Calculated formation energy and band gap on the k-point mesh across crystals of space group Cm

Using PBE+U in VASP 6.6.1, we calculated the formation energy and band gap on the k-point mesh of 14 crystals of space group Cm, and the results are listed below. Zero stands for any gap under 0.1 eV. The column for mean atomic mass is taken from the formula of each crystal, not from the calculations.

<table>
<tr><th>crystal</th><th>mean atomic mass (u)</th><th>formation energy (eV/atom)</th><th>gap on the k-point mesh (eV)</th></tr>
<tr><td>VMn2PO7</td><td>28</td><td>-2.46</td><td>1.7</td></tr>
<tr><td>NaV2Cr3O8</td><td>29</td><td>-2.35</td><td>1.9</td></tr>
<tr><td>Ga6Ni2B4O17</td><td>29</td><td>-2.32</td><td>3.2</td></tr>
<tr><td>VCr3Ni2O8</td><td>32</td><td>-2.07</td><td>1.9</td></tr>
<tr><td>VCo2AsO7</td><td>32</td><td>-1.79</td><td>2.2</td></tr>
<tr><td>Cr3Fe2CoO8</td><td>32</td><td>-1.99</td><td>1.1</td></tr>
<tr><td>LiGa3Ni2O8</td><td>33</td><td>-1.79</td><td>1.1</td></tr>
<tr><td>Cr2FeCo3O8</td><td>33</td><td>-1.58</td><td>0.5</td></tr>
<tr><td>V6PbO15</td><td>34</td><td>-2.29</td><td>0.3</td></tr>
<tr><td>Sr5MnCo2O10</td><td>43</td><td>-2.43</td><td>0.0</td></tr>
<tr><td>Ni5ReO8</td><td>43</td><td>-1.36</td><td>0.0</td></tr>
<tr><td>Rb4Cr2O5</td><td>48</td><td>-1.75</td><td>1.5</td></tr>
<tr><td>RbFeSn3O8</td><td>48</td><td>-2.02</td><td>1.6</td></tr>
<tr><td>MnCd3FeO5</td><td>53</td><td>-1.48</td><td>0.0</td></tr>
</table>

A higher mean atomic mass mostly comes with a smaller band gap on the k-point mesh in this table, though not in every case. Exceptions exist. Take RbFeSn3O8: its mean atomic mass, 48 u, is higher than that of Cr2FeCo3O8, 33 u. Yet its band gap on the k-point mesh, 1.6 eV, is larger than that of Cr2FeCo3O8, 0.5 eV.